Calculated effective electron mass and band gap of crystals of two elements

Below are effective electron mass and band gap of 8 crystals of two elements, calculated with MS2 using GPAW. The crystal structures were relaxed beforehand with PBEsol. Unlike the other columns, the mean atomic mass needs no calculation beyond the formula.

```
crystal	electron mass (mₑ)	mean atomic mass (u)	band gap (eV)
GeO2 (P3_221)	0.40	34.9	3.81
MnS (R-3m)	0.76	43.5	1.21
Li3Bi (Fm-3m)	0.34	57.4	0.36
SiO2 (P3_221)	0.49	20.0	6.25
K3Bi (Fm-3m)	0.08	81.6	0.54
InI (Cmcm)	0.22	120.9	0.93
Cu2O (Pn-3m)	0.99	47.7	0.72
InBr (Cmcm)	0.21	97.4	0.72
```

Crystals with a larger effective electron mass mostly have a lower mean atomic mass. InI and K3Bi go against this: InI has the larger effective electron mass of the two (0.22 mₑ against 0.08 mₑ), yet its mean atomic mass is higher, 120.9 u against 81.6 u. The mean effective electron mass is 0.63 mₑ among the 3 crystals that contain oxygen and 0.32 mₑ among the others.